## Crystals of three elements and their calculated density and formation energy

For 8 crystals of three elements, we calculated the density and formation energy with PET-OMAD-S, using UPET. The results are collected in the table below.

```
crystal            density (g/cm³)  formation energy (eV/atom)
Si7Ge3Sn4 (R3m)               4.35                      0.1162
TiTaC2 (P-4m2)                7.85                     -0.1503
CaGe2Sn (P4/mmm)              5.85                     -0.3222
Li3SbTe4 (I-42m)              4.34                     -0.4739
CdPbS2 (P4/mmm)               6.99                     -0.4809
TaAlOs2 (Heusler)            16.68                     -0.5021
ZrHf2C3 (I4/mmm)             10.80                     -0.9826
TaNbP2 (C2)                   8.99                     -1.0665
```

Among these crystals, Si7Ge3Sn4 has the highest formation energy, 0.1162 eV/atom, and TaNbP2 the lowest, -1.0665 eV/atom. A higher density is mostly accompanied by a lower formation energy in this set, though not in every case. TiTaC2 runs against this trend. Its density is higher than that of Li3SbTe4 (7.85 g/cm³ against 4.34 g/cm³), yet its formation energy is higher (-0.1503 eV/atom against -0.4739 eV/atom). The density hardly distinguishes Si7Ge3Sn4 from Li3SbTe4, with 4.35 g/cm³ and 4.34 g/cm³. Their formation energies, however, are 0.1162 eV/atom and -0.4739 eV/atom.